# Densities of states near the Fermi level of crystals that contain cobalt

Here are 9 crystals that contain cobalt. The columns show densities of states near the Fermi level. These are calculated values. The method is TPSS, and the program is VASP. The geometries were not relaxed in this step. They had been relaxed with PBEsol before. The atomic mass column needs no calculation. The formula fixes it.

```
crystal            mean atomic mass (u)  DOS within 0.2 eV of the Fermi level (states/eV per atom)
Co5Cu (P2/m)                         60                                                        1.0
MgCo3C (Pm-3m)                       43                                                        0.5
CoHSe2 (Cmcm)                        54                                                        0.3
HfGa2Co2 (I4/mmm)                    87                                                        0.5
CdCo3O4 (Pm-3m)                      44                                                        1.3
FeCoNi6 (Pmm2)                       58                                                        1.1
Sc2CoSiP4 (P-6m2)                    38                                                        0.8
CoGe (Pnma)                          66                                                        0.7
MnAl5Co2NiPt (Pm)                    56                                                        0.5
```

CdCo3O4 has the highest density of states near the Fermi level in the table, at 1.3 states/eV per atom. CoHSe2 has the lowest, at 0.3 states/eV per atom. In this set, the mean atomic mass does not follow the density of states near the Fermi level in any clear way.